Minimum direct gaps across a set of crystals of four elements

Calculated values of minimum direct gaps for 10 crystals of four elements are collected in the table. The calculations used PBEsol in Quantum ESPRESSO. All structures come from an earlier relaxation with PBE, a different method. Unlike the other columns, the mean atomic mass comes from the formula, not from the calculations.

```
crystal	minimum direct gap (eV)	mean atomic mass (u)
Pb5Te2SeS2 (I4mm)	0.6	143.4
Sn5Te2SeS2 (I4mm)	0.3	99.2
Ca2Mg4Bi3Sb (Cm)	0.6	92.6
AgPbOF (P4/nmm)	0.9	87.5
Ba2TaBiS6 (R-3)	1.1	85.7
Y2ScInN4 (Cm)	1.3	49.2
Sr7CaZr8O24 (Pm-3m)	3.2	44.2
ScAlInN3 (Imm2)	1.8	38.1
CaPtB2O6 (R-3)	2.4	35.3
Sc3AlB2N6 (Cm)	1.6	22.3
```

At the top of the range, Sr7CaZr8O24 reaches a minimum direct gap of 3.2 eV. At the bottom stands Sn5Te2SeS2 with 0.3 eV. Crystals with a higher mean atomic mass mostly have a smaller minimum direct gap, though not without exceptions.

Compare Sr7CaZr8O24 with Sc3AlB2N6: Sr7CaZr8O24 has the higher mean atomic mass, 44.2 u against 22.3 u, and still its minimum direct gap (3.2 eV) is larger than that of Sc3AlB2N6 (1.6 eV). The 3 crystals that contain oxygen have a mean minimum direct gap of 2.2 eV, the others one of 1.0 eV.